For 14 crystals that contain tungsten we have calculated the density and formation energy with HSE06, and the runs were done in the unnamed plane-wave code. The results are tabulated below.

| crystal | structure | density (g/cm³) | formation energy (eV/atom) |
|---|---|---|---|
| W3MoO12 | P4 | 6.3 | −2.05 |
| ZrNbW2N2 | Amm2 | 12.0 | −0.56 |
| Al2W2S7O | Imm2 | 4.9 | −0.78 |
| VW | CsCl type | 13.7 | −0.10 |
| Ti2W2SiGe | P4mm | 9.9 | −0.37 |
| Al2W2S5O3 | Imm2 | 5.6 | −1.21 |
| W3N2 | R-3m | 17.2 | 0.16 |
| WMoSe6 | P4/n | 5.0 | −0.17 |
| TaWMo2N4 | Amm2 | 12.6 | −0.48 |
| Hf3WO8 | Immm | 9.5 | −3.03 |
| Ta4W5 | P-3m1 | 18.2 | −0.11 |
| WMoSi4 | P4/mmm | 8.2 | −0.46 |
| Ta2WMo | Heusler | 16.0 | −0.15 |
| Ti3WC4 | I4/mmm | 7.8 | −0.83 |

By and large, the density rises with the formation energy. Crystals whose formation energy is higher tend to have a density that is higher. WMoSe6 goes against this: its formation energy is higher than that of Hf3WO8 (−0.17 eV/atom against −3.03 eV/atom), yet its density is lower (5.0 g/cm³ against 9.5 g/cm³). Taking only the 4 crystals that contain oxygen gives a mean formation energy of −1.77 eV/atom. The rest of the table gives −0.31 eV/atom. Formation energy runs from −3.03 eV/atom for Hf3WO8 up to 0.16 eV/atom for W3N2.